The table lists outward shift of the neighbours, maximum shift of a host atom and density of states near the Fermi level for 8 molybdenum vacancies. All values were calculated with PBE in GPAW 26.7.0.

```
crystal,crystal structure,defect,mean outward shift of neighbours (Å),max. shift of a host atom (Å),DOS within 0.4 eV of the Fermi level (states/eV per atom)
MoTe2,–,"Mo vacancy, sheet, cell of 35 atoms",-0.106,0.113,0.38
ZrMo2,cubic Laves,"Mo vacancy, cell of 23 atoms",-0.105,0.105,0.87
TaWMo,P3m1,"Mo vacancy, cell of 26 atoms",-0.049,0.150,0.65
ReMo,R-3m,"Mo vacancy, cell of 31 atoms",-0.032,0.058,1.00
MoGe2,Pnma,"Mo vacancy, cell of 23 atoms",-0.026,0.276,0.26
Rh3Mo,P6_3/mmc,"Mo vacancy, cell of 23 atoms",0.001,0.042,0.91
WMo3N4,P-3m1,"Mo vacancy (site 1 of 2), cell of 31 atoms",0.029,0.174,0.39
HfMoC,Pnma,"Mo vacancy, cell of 23 atoms",0.101,0.433,0.58
```

The maximum shift of a host atom and the density of states near the Fermi level tend to move in opposite directions in this table. Compare the Mo vacancy in HfMoC with the Mo vacancy in MoTe2. The maximum shift of a host atom is 0.433 Å for the Mo vacancy in HfMoC and 0.113 Å for the Mo vacancy in MoTe2. The density of states near the Fermi level is 0.58 states/eV per atom for the Mo vacancy in HfMoC and 0.38 states/eV per atom for the Mo vacancy in MoTe2, so the Mo vacancy in HfMoC has the higher density of states near the Fermi level despite its larger maximum shift of a host atom. Of all crystals listed, the Mo vacancy in ReMo has the highest density of states near the Fermi level (1.00 states/eV per atom) and the Mo vacancy in MoGe2 the lowest (0.26 states/eV per atom).